**Computed defect formation energy and gap between filled and empty levels for point defects in crystals that contain magnesium**

What follows is a set of 10 point defects in crystals that contain magnesium, with the defect formation energy and gap between filled and empty levels of each worked out by calculation with PBEsol in VASP 6.6.1.

| crystal | crystal structure | defect | defect formation energy (eV) | gap between filled and empty levels (eV) |
|---|---|---|---|---|
| MgAlInO4 | Imma | O vacancy (next to 2 Al, 1 In and 1 Mg), cell of 27 atoms | 5.14 | 2.01 |
| MgZnO2 | Pmn2_1 | O vacancy (next to 3 Mg and 1 Zn), +2% biaxial strain in the (001) plane, cell of 31 atoms | 5.45 | 1.81 |
| Mg4TeSe3 | Cm | Se-on-Mg antisite (site 2 of 4), cell of 32 atoms | 3.43 | 1.19 |
| MgZn2O3 | P3m1 | Zn-on-Mg antisite (site 1 of 2), cell of 36 atoms | 2.39 | 1.09 |
| MgSc2O4 | spinel | O vacancy, cell of 27 atoms | 6.74 | 0.89 |
| MgZn4Cd3O8 | Cm | Cd interstitial, cell of 33 atoms | 3.20 | 0.11 |
| LiMgBi | half-Heusler | Bi vacancy, cell of 23 atoms | 2.80 | 0.00 |
| MgAl2Se2S2 | I4_1md | Mg interstitial, cell of 29 atoms | 1.47 | 0.00 |
| MgCu2GeTe4 | I-4 | Li interstitial, cell of 33 atoms | -0.88 | 0.00 |
| Mg2Ge | antifluorite | Ge-on-Mg antisite, cell of 24 atoms | 1.98 | 0.00 |

On the whole, crystals with a higher defect formation energy also have a larger gap between filled and empty levels, though the rule is not strict. The comparison of the O vacancy in MgSc2O4 with the O vacancy in MgAlInO4 goes against the trend. With 6.74 eV to 5.14 eV, the O vacancy in MgSc2O4 has the higher defect formation energy, but with 0.89 eV to 2.01 eV, its gap between filled and empty levels is the smaller of the two. Among the 5 crystals that contain oxygen, the mean defect formation energy comes to 4.58 eV, whereas the other crystals average 1.76 eV.